Below are 9 films with (110) faces with their ionisation energy and electron affinity. The values come from HSE06 calculations in the unnamed code. The geometries used here come from relaxations with r2SCAN.

| crystal | crystal structure | film | ionisation energy (eV) | electron affinity (eV) |
|---|---|---|---|---|
| LaNiBi(110) | half-Heusler | 7.0 Å | 3.576 | 3.309 |
| Na3Bi(110) | Fm-3m | 13.4 Å | 3.581 | 3.487 |
| Hf2InPt2Sb(110) | I-42d | 4.5 Å | 4.124 | 3.836 |
| TiNiGe(110) | half-Heusler | 7.9 Å | 4.277 | 3.867 |
| BiAsSe(110) | Pnma | 8.7 Å | 5.011 | 3.656 |
| Ba2FeBiO6(110) | Fm-3m | 5.8 Å | 6.405 | 4.130 |
| HfO2(110) | P4_2/mnm | 10.4 Å | 7.967 | 3.571 |
| TaCrO4(110) | I4_1md | 7.0 Å | 8.133 | 4.539 |
| LuVO4(110) | I4_1/amd | 7.5 Å | 8.605 | 4.424 |

The electron affinity ranges from 3.309 eV for LaNiBi(110) to 4.539 eV for TaCrO4(110). Crystals with a higher ionisation energy mostly have a larger electron affinity as well.

HfO2(110) and TiNiGe(110) go against this: HfO2(110) has the higher ionisation energy (7.967 eV against 4.277 eV), yet its electron affinity is smaller (3.571 eV against 3.867 eV). The mean electron affinity is 4.166 eV over the 4 crystals that contain oxygen and 3.631 eV over the remainder.